# Computed volume per atom and density across crystals of three elements

For this table we calculated the volume per atom and density of 15 crystals of three elements, using PBE as implemented in VASP 6.6.1. Keep in mind that the mean atomic mass comes from the chemical formula, not from the calculations.

```json
[
  {"crystal": "CuOsGe", "structure": "P-6m2", "mean atomic mass (u)": 108.8, "volume per atom (Å³)": 14.5, "density (g/cm³)": 12.43},
  {"crystal": "Au3PtSn", "structure": "Pm-3m", "mean atomic mass (u)": 180.9, "volume per atom (Å³)": 26.3, "density (g/cm³)": 11.41},
  {"crystal": "InWTe3", "structure": "R32", "mean atomic mass (u)": 136.3, "volume per atom (Å³)": 30.4, "density (g/cm³)": 7.43},
  {"crystal": "HfSeS4", "structure": "F-43m", "mean atomic mass (u)": 64.3, "volume per atom (Å³)": 17.1, "density (g/cm³)": 6.24},
  {"crystal": "CsTlH2", "structure": "P4/mmm", "mean atomic mass (u)": 84.8, "volume per atom (Å³)": 23.2, "density (g/cm³)": 6.07},
  {"crystal": "RbNbTe2", "structure": "P-6m2", "mean atomic mass (u)": 108.4, "volume per atom (Å³)": 29.9, "density (g/cm³)": 6.02},
  {"crystal": "GeSb2Te4", "structure": "P6mm", "mean atomic mass (u)": 118.1, "volume per atom (Å³)": 34.1, "density (g/cm³)": 5.75},
  {"crystal": "ZnNi2O5", "structure": "P3m1", "mean atomic mass (u)": 32.8, "volume per atom (Å³)": 11.7, "density (g/cm³)": 4.66},
  {"crystal": "PtSeS4", "structure": "P1", "mean atomic mass (u)": 67.0, "volume per atom (Å³)": 24.8, "density (g/cm³)": 4.49},
  {"crystal": "Ga3AsP2", "structure": "P-4m2", "mean atomic mass (u)": 57.7, "volume per atom (Å³)": 21.8, "density (g/cm³)": 4.40},
  {"crystal": "CaYI3", "structure": "P6_3/mmc", "mean atomic mass (u)": 101.9, "volume per atom (Å³)": 43.3, "density (g/cm³)": 3.91},
  {"crystal": "Mg3TiN3", "structure": "Pm-3m", "mean atomic mass (u)": 23.3, "volume per atom (Å³)": 11.4, "density (g/cm³)": 3.40},
  {"crystal": "Li2GeN", "structure": "Immm", "mean atomic mass (u)": 25.1, "volume per atom (Å³)": 13.4, "density (g/cm³)": 3.10},
  {"crystal": "Mg3S2O", "structure": "Ama2", "mean atomic mass (u)": 25.5, "volume per atom (Å³)": 16.1, "density (g/cm³)": 2.64},
  {"crystal": "SiB4N", "structure": "P4/mmm", "mean atomic mass (u)": 14.2, "volume per atom (Å³)": 13.6, "density (g/cm³)": 1.74}
]
```

As a rule of thumb for this set, the higher the density, the higher the mean atomic mass, with some exceptions. An example that goes the other way: the density of HfSeS4 (6.24 g/cm³) is higher than that of GeSb2Te4 (5.75 g/cm³), and still HfSeS4 has a lower mean atomic mass, 64.3 u compared with 118.1 u.

The density of GeSb2Te4 is lower than that of HfSeS4 even though its atoms are heavier. The reason is the volume per atom, which is 34.1 Å³ for GeSb2Te4 and 17.1 Å³ for HfSeS4. Of the crystals in the table, 3 contain nitrogen. Their mean density is 2.75 g/cm³, while the rest average 6.29 g/cm³.

With PBE, calculated volumes are usually a bit larger than measured ones, and densities a bit smaller as a result.